Listed below are 11 crystals of space group Cc together with their minimum direct gaps. These quantities were computed with LDA, and the calculations were run in GPAW. The calculations rest on crystal structures obtained beforehand by relaxation with PBEsol. The mean atomic mass given in the table is not a result of the calculations. It follows directly from the chemical formula.

| crystal | mean atomic mass (u) | minimum direct gap (eV) |
|---|---|---|
| SiO2 | 20.0 | 6.299 |
| ZnP2O6 | 24.8 | 4.785 |
| Si2GeN4 | 26.4 | 3.528 |
| SiGeN2O | 28.9 | 3.829 |
| Al2S3 | 30.0 | 2.743 |
| AlGaSbN3 | 43.4 | 1.776 |
| Ga2S3 | 47.1 | 1.678 |
| Ga2PbO4 | 58.7 | 3.439 |
| In2S3 | 65.2 | 1.396 |
| GaAuS3 | 72.6 | 0.353 |
| BaPI | 98.4 | 0.222 |

The table shows a tendency for the minimum direct gap to decrease as the mean atomic mass increases, such that crystals with a higher mean atomic mass mostly have a smaller minimum direct gap. A counterexample is provided by Ga2PbO4 and AlGaSbN3. With a mean atomic mass of 58.7 u, Ga2PbO4 exceeds the 43.4 u of AlGaSbN3 in this respect, yet its minimum direct gap is larger: 3.439 eV, as opposed to 1.776 eV for AlGaSbN3. The minimum direct gap ranges from 0.222 eV for BaPI to 6.299 eV for SiO2. On average, the minimum direct gap is 4.588 eV for the 4 crystals that contain oxygen and 1.671 eV for the others. In the series Al2S3 2.743 eV, Ga2S3 1.678 eV, In2S3 1.396 eV, a single element is replaced by the next one down its group of the periodic table, and the minimum direct gap falls at each step.